The following table summarises the formation energy, lattice parameter a and density of states near the Fermi level obtained so far for 9 crystals of space group P-6. Every value comes from a calculation with PW91, run in VASP.

```
crystal    formation energy (eV/atom)  a (Å)  DOS within 0.2 eV of the Fermi level (states/eV per atom)
HfTa2N3                       -1.3834  5.297                                                       0.23
Pd6Si2Ge                      -0.6284  6.646                                                       0.25
TaPt6SiGe                     -0.4267  7.015                                                       0.39
Ta2WN3                        -0.7889  5.206                                                       0.39
TaNi6SiGe                     -0.2617  6.824                                                       0.47
LiMgPt4                       -0.5560  4.810                                                       0.49
Ta2RuN3                       -0.4257  5.182                                                       0.69
TaIr6SiGe                     -0.2140  7.390                                                       0.71
TaCo6SiGe                     -0.1265  6.779                                                       1.18
```

The table suggests that a higher formation energy goes, more often than not, with a higher density of states near the Fermi level. This tendency does not hold everywhere. Pd6Si2Ge has a higher formation energy than Ta2WN3 (-0.6284 eV/atom against -0.7889 eV/atom), yet its density of states near the Fermi level of 0.25 states/eV per atom is lower than the 0.39 states/eV per atom of Ta2WN3. For the rest of the table the mean formation energy is -0.3689 eV/atom, whereas for the 3 crystals that contain nitrogen it is -0.8660 eV/atom. The calculations do not establish that all of these crystals can be made, and some of them are purely hypothetical.